## Maximum gap near the Fermi level and distance to the site's neighbours for a set of point defects in crystals that contain aluminium

In the table below are the maximum gap near the Fermi level and distance to the site's neighbours of 16 point defects in crystals that contain aluminium. These values were not taken from elsewhere but calculated by us with PBEsol in VASP.

<table>
<tr><th>crystal</th><th>crystal structure</th><th>defect</th><th>max. gap near the Fermi level (eV)</th><th>mean distance to neighbours (Å)</th></tr>
<tr><td>AlIn2As3</td><td>Imm2</td><td>Pb-doped, cell of 30 atoms</td><td>0.23</td><td>2.75</td></tr>
<tr><td>Al2SbAs</td><td>P-4m2</td><td>S-doped, cell of 32 atoms</td><td>0.49</td><td>2.48</td></tr>
<tr><td>GaAlAs2</td><td>Cm</td><td>12.5% Se, −0.8% biaxial strain in the (100) plane</td><td>0.64</td><td>2.54</td></tr>
<tr><td>InAlN2</td><td>R3m</td><td>O-doped, cell of 28 atoms</td><td>0.71</td><td>2.09</td></tr>
<tr><td>GaAlP2</td><td>Cm</td><td>25% Ni</td><td>0.74</td><td>2.19</td></tr>
<tr><td>Al5SbAs2P2</td><td>Imm2</td><td>Sn-doped, cell of 30 atoms</td><td>0.81</td><td>2.60</td></tr>
<tr><td>Al4GaInAs6</td><td>C222</td><td>S-doped, cell of 24 atoms</td><td>0.83</td><td>2.46</td></tr>
<tr><td>AlIn5P6</td><td>P-4m2</td><td>Zn-doped, cell of 48 atoms</td><td>0.85</td><td>2.39</td></tr>
<tr><td>Al4InSb5</td><td>R3m</td><td>Ge-doped, cell of 30 atoms</td><td>0.87</td><td>2.48</td></tr>
<tr><td>Sc3AlInN5</td><td>Cm</td><td>Ti-doped, cell of 30 atoms</td><td>0.98</td><td>2.16</td></tr>
<tr><td>Al6As5P</td><td>P3m1</td><td>Be-doped, cell of 36 atoms</td><td>1.08</td><td>2.27</td></tr>
<tr><td>Al5GaAs2P4</td><td>Cm</td><td>12.5% C</td><td>1.26</td><td>2.00</td></tr>
<tr><td>Al5Ga3N8</td><td>P3m1</td><td>11.1% Pb</td><td>1.32</td><td>2.25</td></tr>
<tr><td>AlGaO3</td><td>R32</td><td>12.5% Ge</td><td>3.05</td><td>2.07</td></tr>
<tr><td>AlN</td><td>wurtzite</td><td>O-doped, cell of 36 atoms</td><td>3.62</td><td>1.95</td></tr>
<tr><td>YAl3O6</td><td>R3</td><td>Cd-doped, cell of 40 atoms</td><td>4.60</td><td>2.15</td></tr>
</table>

Among these crystals, Pb-doped AlIn2As3 has the largest distance to the site's neighbours, at 2.75 Å, while O-doped AlN has the smallest, at 1.95 Å. On the whole, crystals with a larger distance to the site's neighbours tend to have a smaller maximum gap near the Fermi level, although the trend is not without exceptions. This tendency does not hold everywhere. Ge-doped Al4InSb5 has a larger distance to the site's neighbours than O-doped InAlN2 (2.48 Å against 2.09 Å), yet its maximum gap near the Fermi level of 0.87 eV is larger than the 0.71 eV of O-doped InAlN2. The 3 crystals that contain antimony have a mean distance to the site's neighbours of 2.52 Å, against 2.25 Å for the remaining ones.